Calculated mean nearest-neighbour distance and formation energy for 6 crystals of space group Fm-3m are tabulated here. Method: LDA, program: VASP 6.6.1. The mean atomic mass follows directly from the formula and is not a calculated value.

```
crystal    mean nearest-neighbour distance (Å)  mean atomic mass (u)  formation energy (eV/atom)
GaIn3                                     3.11                   104                      0.0683
AuPt7                                     2.77                   195                      0.0253
FePb2I6                                   2.76                   137                     -0.5502
K2WCl6                                    2.56                    53                     -1.5318
Sr2NbPbO6                                 2.20                    57                     -2.6008
Ba2ScNbO6                                 2.17                    51                     -3.5446
```

Every crystal holds the same rank in mean nearest-neighbour distance as in formation energy.